The table lists the calculated elastic constant C12 and longitudinal speed of sound of 6 crystals of space group I4_1/amd, obtained with r2SCAN in VASP.

| crystal | C12 (GPa) | longitudinal speed of sound (km/s) |
|---|---|---|
| ThSiO4 | 49.07 | 6.3 |
| ZrSiSe4 | 25.92 | 4.9 |
| ThGeO4 | 61.64 | 5.9 |
| TiO2 | 150.38 | 8.5 |
| ZrSiO4 | 66.28 | 8.9 |
| ZrSiS4 | 30.96 | 6.7 |

A higher elastic constant C12 tends to go with a higher longitudinal speed of sound. Although the elastic constant C12 of ThGeO4 is higher than that of ZrSiS4 (61.64 GPa against 30.96 GPa), its longitudinal speed of sound is lower (5.9 km/s against 6.7 km/s). Among these crystals the longitudinal speed of sound is highest for ZrSiO4 (8.9 km/s) and lowest for ZrSiSe4 (4.9 km/s).